We calculated the band gap, formation energy and mean nearest-neighbour distance of 12 crystals of space group C2/m that contain zinc with PBEsol, using VASP 6.6.1, and collected the results in the table.

| crystal | band gap (eV) | formation energy (eV/atom) | mean nearest-neighbour distance (Å) |
|---|---|---|---|
| Na6ZnSb2 | 0.000 | -0.2449 | 3.00 |
| Mg2Zn | 0.000 | -0.0236 | 2.78 |
| ZnCd | 0.000 | 0.0715 | 2.72 |
| Mg3ZnSe4 | 0.824 | -1.0358 | 2.68 |
| Zn4Te2SeS | 0.000 | -0.2848 | 2.62 |
| Zn5Ni4Pt | 0.000 | -0.3251 | 2.48 |
| Zn4Ni3 | 0.000 | 0.0091 | 2.36 |
| Mg4ZnO5 | 3.434 | -2.5400 | 2.10 |
| ZnNi4O5 | 0.000 | -0.7118 | 2.06 |
| ZnGe2O3 | 1.917 | -1.2140 | 2.00 |
| Li2ZnGeO4 | 2.602 | -1.8701 | 1.97 |
| ZnAl4SnO8 | 0.316 | -2.3075 | 1.89 |

As a rule, the higher the formation energy, the larger the mean nearest-neighbour distance, though not without exceptions. Not every pair follows this. For Zn4Ni3 and Mg3ZnSe4 the formation energy is 0.0091 eV/atom and -1.0358 eV/atom, and the mean nearest-neighbour distance is 2.36 Å and 2.68 Å, so Zn4Ni3 has the higher formation energy but the smaller mean nearest-neighbour distance. Band gaps from PBEsol usually fall short of measured values.